**Table of longitudinal speed of sound and Young's modulus for crystals that contain silicon**

I ran SevenNet-0 calculations in SevenNet 0.13.0 for 11 crystals that contain silicon and collected their longitudinal speed of sound and Young's modulus in the table below. The mean atomic mass in the table is not a calculated result. It follows directly from the chemical formula.

\begin{tabular}{lrrr}
\hline
crystal & mean atomic mass (u) & longitudinal speed of sound (km/s) & Young's modulus (GPa) \\
\hline
SnSiO4 (I4\_1/amd) & 35 & 7.702 & 231.5 \\
ScInSi2O7 (C2/m) & 30 & 7.537 & 161.9 \\
VMoSi4 (C2/m) & 43 & 7.411 & 192.8 \\
LuScSi2O7 (C2) & 35 & 7.017 & 170.8 \\
Mg2In2CdSiO8 (Cm) & 39 & 5.938 & 114.3 \\
ZrTaSi2Ge2 (C2) & 79 & 5.139 & 138.1 \\
Si5Ge6Sn (Pmm2) & 58 & 4.896 & 67.7 \\
Si5Ge8Sn6C (Pm) & 72 & 4.044 & 48.8 \\
SiGe2SnO8 (P1) & 35 & 3.817 & 42.1 \\
SnSiO4 (Pc) & 35 & 3.638 & 38.3 \\
Ag2SiF6 (Fm-3m) & 40 & 2.569 & 16.3 \\
\hline
\end{tabular}

In general, a higher longitudinal speed of sound goes with a higher Young's modulus in this set, with some exceptions. An example against the trend: ScInSi2O7 has a higher longitudinal speed of sound than VMoSi4, 7.537 km/s compared with 7.411 km/s, and still a lower Young's modulus, 161.9 GPa compared with 192.8 GPa. Of all entries, SnSiO4 (I4_1/amd) shows the highest longitudinal speed of sound (7.702 km/s), while Ag2SiF6 shows the lowest longitudinal speed of sound (2.569 km/s).

These calculations do not show whether all of these crystals can be made. Some of them exist only on paper.